**Calculated density, density of states near the Fermi level and volume per atom for crystals of space group P4/nmm**

For 12 crystals of space group P4/nmm I calculated the density, density of states near the Fermi level and volume per atom with WC, using Quantum ESPRESSO 7.5. The results are in the table.

```
crystal,density (g/cm³),DOS within 0.2 eV of the Fermi level (states/eV per atom),volume per atom (Å³)
PdIrGe,13.32,0.66,15.4
VWN,12.57,0.44,11.0
TaNbN,12.33,0.55,12.9
TaVN,11.92,0.43,11.4
ZrWN,11.22,0.90,14.3
TiTa,11.05,1.80,17.2
PdMoGe,9.74,0.63,15.6
HfTiSi,8.38,0.80,16.8
ZrTiSi,5.37,0.85,17.2
TiVSi,5.00,0.77,14.0
ScTiSi,3.79,0.86,17.7
NaAlSi,2.09,0.14,20.7
```

PdIrGe had the highest density in the table (13.32 g/cm³), and NaAlSi had the lowest density (2.09 g/cm³). The density and the volume per atom tended to move in opposite directions: where the density was higher, the volume per atom was mostly smaller. One exception was TiTa: its density was higher than that of TiVSi (11.05 g/cm³ against 5.00 g/cm³), yet its volume per atom was larger (17.2 Å³ against 14.0 Å³). Density is the mean atomic mass over the volume per atom. For TiTa the mean mass was 114 u, against 42 u for TiVSi, which was enough to make TiTa the denser crystal even with its larger volume per atom.